Here are 16 point defects in crystals that contain aluminium with their distance to the site's neighbours and maximum gap near the Fermi level. These values come from r2SCAN calculations run in the unnamed plane-wave code.

| crystal | crystal structure | defect | mean distance to neighbours (Å) | max. gap near the Fermi level (eV) |
|---|---|---|---|---|
| AlN | wurtzite | 2.78% O | 1.949 | 4.62 |
| LuScAl2O6 | P-3m1 | F-doped, cell of 30 atoms | 1.885 | 4.54 |
| AlGa3O6 | R3 | 4.76% Ge | 1.952 | 3.98 |
| AlBiO3 | R3c | Cd-doped, cell of 40 atoms | 2.407 | 3.66 |
| Al2Ga2GeO8 | C2/m | F-doped, cell of 26 atoms | 2.131 | 3.25 |
| ScAlIn2O6 | P-6m2 | F-doped, cell of 30 atoms | 2.109 | 2.70 |
| Zn3Al2Se6 | R3 | Cd-doped, cell of 44 atoms | 2.627 | 2.35 |
| AlIn3Se4 | – | Zn-doped, sheet, cell of 24 atoms | 2.522 | 1.90 |
| Al3InN4 | P3m1 | Zn-doped, cell of 32 atoms | 2.017 | 1.86 |
| AlP | wurtzite | 12.5% Te | 2.686 | 1.82 |
| AlGaIn2O6 | P-6m2 | Pb-doped, cell of 40 atoms | 2.301 | 1.42 |
| GaAl3As4 | Amm2 | Sn-doped, cell of 64 atoms | 2.618 | 1.32 |
| AlAgTe2 | I-42d | Bi-doped, cell of 32 atoms | 2.797 | 1.00 |
| AlIn5As2P4 | Cm | Ge-doped, cell of 36 atoms | 2.560 | 0.94 |
| YAlAsP | Pmm2 | Te-doped, cell of 32 atoms | 2.883 | 0.92 |
| AlInP2 | P3m1 | Sn-doped, cell of 32 atoms | 2.597 | 0.68 |

The largest distance to the site's neighbours in the table belongs to Te-doped YAlAsP (2.883 Å). The smallest belongs to F-doped LuScAl2O6 (1.885 Å). On the whole, maximum gap near the Fermi level and distance to the site's neighbours move in opposite directions here. Where the maximum gap near the Fermi level is larger, the distance to the site's neighbours is usually smaller. Compare Cd-doped AlBiO3 with Zn-doped Al3InN4. Although Cd-doped AlBiO3 has the larger maximum gap near the Fermi level, 3.66 eV against 1.86 eV, its distance to the site's neighbours of 2.407 Å is larger than that of Zn-doped Al3InN4, 2.017 Å. The mean distance to the site's neighbours is 2.681 Å for the 4 crystals that contain phosphorus and 2.276 Å for all the others.